The following table gives the calculated maximum shift of a host atom and density of states near the Fermi level of 20 point defects in crystals that contain palladium. The calculations were carried out with PBEsol in the unnamed plane-wave code.

```
crystal     crystal structure                                             defect  max. shift of a host atom (Å)  DOS within 0.4 eV of the Fermi level (states/eV per atom)
PdTe                   P4_2/m                  Pd interstitial, cell of 33 atoms                           1.35                                                       0.39
PdPtGe2                Pmn2_1                   O interstitial, cell of 33 atoms                           0.56                                                       0.29
Cd3Pd              Cu3Au type                  Cd interstitial, cell of 33 atoms                           0.54                                                       0.29
Pd2Te3                    R-3                   N interstitial, cell of 41 atoms                           0.29                                                       0.48
Pd6Si2Ge                   P3         Si vacancy (site 1 of 2), cell of 26 atoms                           0.28                                                       0.35
PdGe                     Pnma                   B interstitial, cell of 33 atoms                           0.27                                                       0.32
Pd4S                  P-42_1c                        S vacancy, cell of 39 atoms                           0.23                                                       0.72
La3Pd4                    R-3                   O interstitial, cell of 29 atoms                           0.23                                                       0.54
Pd5PtSi3                 Amm2         Pd vacancy (site 1 of 3), cell of 35 atoms                           0.20                                                       0.22
CuPd2Sn                P4/mmm                Sn-on-Pd antisite, cell of 32 atoms                           0.19                                                       0.43
CoPdO2                   R-3m                   C interstitial, cell of 29 atoms                           0.19                                                       0.31
PdPt3Si3Ge                 Pm                       Ge vacancy, cell of 31 atoms                           0.16                                                       0.25
Cu4Pd                    I4/m                   B interstitial, cell of 31 atoms                           0.13                                                       0.33
NiPdSi2                Pmn2_1                       Ni vacancy, cell of 31 atoms                           0.13                                                       0.29
TiPd5Si                P4/mmm                Pd-on-Si antisite, cell of 28 atoms                           0.10                                                       0.35
Co5Pd                      Cm  Pd-on-Co antisite (site 2 of 5), cell of 36 atoms                           0.08                                                       0.92
MnPd2                    Pnma         Pd vacancy (site 1 of 2), cell of 23 atoms                           0.07                                                       0.52
LiMnPd2               Heusler                Mn-on-Pd antisite, cell of 32 atoms                           0.06                                                       0.41
Fe6PdPt                P4/mmm                Fe-on-Pd antisite, cell of 32 atoms                           0.04                                                       1.24
NiPd2PtSi4                 Pm  Pd-on-Pt antisite (site 1 of 2), cell of 32 atoms                           0.02                                                       0.28
```

The largest maximum shift of a host atom in the table is found for the Pd interstitial in PdTe (1.35 Å), and the smallest maximum shift of a host atom for the Pd-on-Pt antisite in NiPd2PtSi4 (0.02 Å). The values of the density of states near the Fermi level are scattered without apparent order when they are set against the maximum shift of a host atom.